The table below lists the maximum shift of a host atom, defect formation energy and outward shift of the neighbours of 8 point defects in crystals that contain silicon. All values were calculated with PET-MAD-S 1.6 in UPET.

```
crystal    crystal structure                                                                             defect  max. shift of a host atom (Å)  defect formation energy (eV)  mean outward shift of neighbours (Å)
Si13Ge                    Cm                                 Ge-on-Si antisite (site 4 of 13), cell of 42 atoms                            0.0                         -0.01                                   0.0
Si2Ge                   P3m1                                  Si-on-Ge antisite (site 2 of 4), cell of 48 atoms                            0.0                         -0.02                                   0.0
W3MoSi7Ge               I4mm                         Ge-on-W antisite (next to 2 Ge and 8 Si), cell of 24 atoms                            0.1                          4.82                                   0.1
Ti3NbSi4                Pmmm  Si vacancy (site 1 of 2), +1% biaxial strain in the (001) plane, cell of 31 atoms                            0.1                          1.40                                   0.0
ScNbSi2               Pmc2_1                         Si vacancy (next to 4 Nb, 3 Sc and 2 Si), cell of 31 atoms                            0.2                          2.30                                   0.0
Si3Ge7                   R3m                                         Ge vacancy (site 7 of 7), cell of 29 atoms                            0.4                          2.67                                  -0.4
Si7C                    Amm2                                         Si vacancy (site 2 of 5), cell of 31 atoms                            1.4                          2.07                                  -0.4
Si4Ge3Sn                P3m1                                        Si vacancy (next to 4 Si), cell of 31 atoms                            2.0                          3.05                                  -0.6
```

Looking down the table, you will see that a smaller outward shift of the neighbours mostly comes with a larger maximum shift of a host atom, although not in every case. There are exceptions, the Ge-on-W antisite in W3MoSi7Ge among them. Its maximum shift of a host atom (0.1 Å) is larger than that of the Ge-on-Si antisite in Si13Ge (0.0 Å), while its outward shift of the neighbours (0.1 Å) is larger than that of the Ge-on-Si antisite in Si13Ge (0.0 Å). Only neutral defects are considered, and the energies assume atoms are exchanged with the pure elements.